All entries in the table come from PBE calculations in GPAW 26.7.0 and give the change in volume per atom, distance to the site's neighbours and maximum gap near the Fermi level of 7 silver-doped crystals that contain oxygen.

| crystal | crystal structure | defect | change in volume (%) | mean distance to neighbours (Å) | max. gap near the Fermi level (eV) |
|---|---|---|---|---|---|
| TiSiO4 | I-4 | Ag-doped, cell of 24 atoms | -5.8 | 1.9749 | 2.40 |
| SiO2 | C2 | Ag-doped, cell of 24 atoms | -2.1 | 1.9794 | 3.46 |
| Si3GeO8 | C2/m | Ag-doped, cell of 36 atoms | 4.2 | 2.0181 | 2.47 |
| Na5AuSO2 | P4/mmm | Ag-doped, cell of 36 atoms | -0.1 | 2.0293 | 1.94 |
| Mn3Zn2O8 | P6_3mc | Ag-doped, cell of 26 atoms | 3.4 | 2.1190 | 0.50 |
| Mg3ZnO4 | Pm-3m | Ag-doped, cell of 32 atoms | 2.3 | 2.2779 | 1.36 |
| HfAl2CdO6 | P-3m1 | Ag-doped, cell of 40 atoms | -0.1 | 2.3381 | 0.80 |

Ag-doped TiSiO4 sits at the bottom of the distance to the site's neighbours range with 1.9749 Å, and Ag-doped HfAl2CdO6 at the top with 2.3381 Å. Crystals with a larger maximum gap near the Fermi level tend to have a smaller distance to the site's neighbours. The trend does not hold for Ag-doped SiO2 and Ag-doped TiSiO4, among others: Ag-doped SiO2 has the larger maximum gap near the Fermi level of the two (3.46 eV against 2.40 eV) but a larger distance to the site's neighbours (1.9794 Å against 1.9749 Å).